Crystals that contain chromium: Debye temperature, elastic constant C11 and mean nearest-neighbour distance

I ran MACE-MPA-0 calculations in MACE 0.3.16 for 7 crystals that contain chromium, and the table collects the resulting Debye temperature, elastic constant C11 and mean nearest-neighbour distance.

| crystal | elastic Debye temperature (K) | C11 (GPa) | mean nearest-neighbour distance (Å) |
|---|---|---|---|
| Hf3Cr2Al3 (P6_3/mcm) | 328.9 | 204.97 | 2.662 |
| LiCrRu2 (Heusler) | 402.6 | 244.33 | 2.519 |
| Hf4CrN5 (I4/m) | 435.8 | 383.60 | 2.203 |
| CrW2MoN4 (P-3m1) | 607.9 | 628.17 | 2.138 |
| Ti2Cr2AlN3 (P6_3mc) | 678.8 | 308.45 | 2.100 |
| Ti2CrN3 (P-3m1) | 758.7 | 429.39 | 2.078 |
| HfTiCrN3 (I4mm) | 517.1 | 378.11 | 2.050 |

Of all the crystals in the table, CrW2MoN4 has the highest elastic constant C11, 628.17 GPa. The lowest elastic constant C11, 204.97 GPa, belongs to Hf3Cr2Al3. Crystals with a higher Debye temperature mostly turn out to have a higher elastic constant C11 as well. The tendency does not hold for Ti2Cr2AlN3 compared with Hf4CrN5. Although the Debye temperature of Ti2Cr2AlN3 is higher (678.8 K against 435.8 K), its elastic constant C11, 308.45 GPa, is lower than the 383.60 GPa of Hf4CrN5.